# Table of density and mean nearest-neighbour distance for crystals that contain lithium

Here we look at 10 crystals that contain lithium. Their density and mean nearest-neighbour distance were calculated in MACE with MACE-MPA-0, and the table below shows the results. Only the mean atomic mass stands apart here, as it is obtained from the formula and not from the calculations.

| crystal | structure | mean atomic mass (u) | density (g/cm³) | mean nearest-neighbour distance (Å) |
|---|---|---|---|---|
| LiFeO2 | P6_3mc | 23.70 | 4.0 | 2.088 |
| Li2CO3 | C2/m | 12.31 | 2.1 | 1.560 |
| LiAg3Br4 | C2/m | 81.27 | 5.5 | 2.863 |
| Li4SnO4 | I4/m | 23.39 | 3.4 | 1.984 |
| LiCr2InF8 | I422 | 31.48 | 4.3 | 2.067 |
| Li2GaRh | F-43m | 46.63 | 5.7 | 2.601 |
| Li8SnPbO8 | Amm2 | 28.30 | 4.2 | 1.986 |
| Li6CdO4 | P4_2/nmc | 19.82 | 3.2 | 1.977 |
| Li3BrO | Pm-3m | 23.34 | 3.0 | 2.166 |
| LiTaO3 | C2/m | 47.18 | 6.2 | 2.006 |

The mean nearest-neighbour distance is largest for LiAg3Br4, at 2.863 Å, and smallest for Li2CO3, at 1.560 Å. If you plot the mean atomic mass against the mean nearest-neighbour distance, most points follow a rising trend, so a larger mean nearest-neighbour distance usually means a higher mean atomic mass. You can see an exception in Li3BrO and Li8SnPbO8: Li3BrO has the larger mean nearest-neighbour distance of the two, 2.166 Å compared with 1.986 Å, and still its mean atomic mass (23.34 u) is lower than that of Li8SnPbO8 (28.30 u).